## Calculated net spin moments per atom for crystals that contain titanium

VASP 6.6.1 was used to calculate net spin moments per atom at the HSE06 level for 12 crystals that contain titanium, and the table reports the values obtained. Atomic positions and cell parameters were taken from a preceding PBEsol relaxation. Unlike the other quantities, the mean atomic mass requires no calculation of the crystal. It is fixed by the formula.

```
crystal             mean atomic mass (u)  net moment per atom (μB)
TiMnF6 (R-3)                        27.1                      0.62
TiNbCrN3 (P3m1)                     39.1                      0.43
Hf2TiCrN4 (Pmm2)                    64.1                      0.37
HfTi2CrN4 (Cmmm)                    47.8                      0.25
Ba2TiRuO6 (Pmm2)                    52.0                      0.20
TiVO4 (Pmmm)                        27.1                      0.17
TiNbO4 (I-4m2)                      34.1                      0.15
TiAl2BiO6 (P4/mmm)                  40.7                      0.10
Sc2TiBiO6 (R3)                      44.3                      0.10
LaTiAl2O6 (P-3m1)                   33.7                      0.10
TiMnO3 (R-3)                        30.2                      0.00
CaTiFe2O6 (R3)                      29.6                      0.00
```

In this set of crystals, mean atomic mass shows no clear dependence on net spin moment per atom. Splitting the table into the 8 crystals that contain oxygen and the remainder gives mean net spin moments per atom of 0.10 μB and 0.42 μB, respectively.